**Crystals of space group P-6m2: density of states near the Fermi level, mean nearest-neighbour distance and basal-plane phonon-limited resistivity at 300 K**

The table lists the density of states near the Fermi level, mean nearest-neighbour distance and basal-plane phonon-limited resistivity at 300 K of 12 crystals of space group P-6m2. All values were calculated with PBEsol in the unnamed code.

```
crystal    DOS within 0.2 eV of the Fermi level (states/eV per atom)  mean nearest-neighbour distance (Å)  basal-plane phonon-limited resistivity at 300 K (μΩ cm)
TaNbCo6                                                          0.9                                 2.45                                                       13
Ir3Ru3W2                                                         0.5                                 2.69                                                       11
In2Ni3Cu                                                         0.5                                 2.49                                                       17
Mo2SiP                                                           0.4                                 2.45                                                       18
Nb2VCN2                                                          0.4                                 2.15                                                       12
Zr3NbN4                                                          0.4                                 2.24                                                       73
ZrHfNb2N4                                                        0.4                                 2.21                                                       35
InCu6Sn                                                          0.3                                 2.59                                                        7
Ag2AuSn                                                          0.3                                 2.88                                                        8
Zr3HfN4                                                          0.3                                 2.27                                                       28
Hf3TiN4                                                          0.3                                 2.21                                                       31
Zr2CN                                                            0.2                                 2.28                                                       29
```

In this table, the mean nearest-neighbour distance mostly falls as the basal-plane phonon-limited resistivity at 300 K rises. A few crystals may depart from this. An example against the trend is Zr2CN. Its basal-plane phonon-limited resistivity at 300 K of 29 μΩ cm exceeds the 12 μΩ cm of Nb2VCN2. Its mean nearest-neighbour distance of 2.28 Å is nonetheless larger than that of Nb2VCN2, which is 2.15 Å.